Table of surface energy and density of states near the Fermi level for films with (110) faces

Below, the surface energy and density of states near the Fermi level are listed for 15 films with (110) faces. These values were obtained from calculations with r2SCAN in VASP.

```
crystal	crystal structure	film	surface energy (J/m²)	DOS within 0.2 eV of the Fermi level (states/eV per atom)
NiW(110)	P4/mmm	3.7 Å	2.81	1.238
LiIn(110)	CsCl type	14.2 Å	0.43	0.262
NiPdSi2(110)	Pmm2	11.4 Å	0.84	0.226
PtRu(110)	P4/mmm	5.7 Å	2.58	1.308
Sc5As4Se(110)	I4/m	6.0 Å	1.26	0.392
WMo(110)	CsCl type	17.8 Å	3.27	0.582
TiSiGe(110)	F222	4.2 Å	1.70	0.419
Li2InNi(110)	F-43m	4.3 Å	0.84	0.440
Al5Ni2PtRu2(110)	P4/mmm	8.5 Å	1.84	0.438
TaMoN(110)	P4/nmm	10.8 Å	2.49	0.354
CdO(110)	rock salt	9.9 Å	1.48	0.128
Nb8Au(110)	I4/mmm	6.8 Å	2.66	1.210
TiAlNi2(110)	Heusler	6.2 Å	1.97	0.547
LiPd2Sn(110)	Heusler	8.9 Å	0.96	0.377
MgNbPt2(110)	P4/mmm	10.1 Å	2.06	0.581
```

- Where the density of states near the Fermi level is higher, the surface energy is mostly higher too.
- This does not hold for Li2InNi(110) and TaMoN(110). The density of states near the Fermi level of Li2InNi(110) is higher (0.440 states/eV per atom against 0.354 states/eV per atom), but its surface energy is lower, at 0.84 J/m² against 2.49 J/m².
- The tendency is also broken by PtRu(110) and WMo(110). Although a higher density of states near the Fermi level is found for PtRu(110) (1.308 states/eV per atom, compared with 0.582 states/eV per atom for WMo(110)), its surface energy, 2.58 J/m², is lower than the 3.27 J/m² of WMo(110).
- The density of states near the Fermi level is almost equal for WMo(110) (0.582 states/eV per atom) and MgNbPt2(110) (0.581 states/eV per atom), whereas the surface energy differs clearly, at 3.27 J/m² against 2.06 J/m².
- Of all crystals listed, WMo(110) has the highest surface energy, at 3.27 J/m², and LiIn(110) the lowest, at 0.43 J/m².
- For the 3 crystals that contain lithium, the mean surface energy is 0.74 J/m². For the remaining ones, it is 2.08 J/m².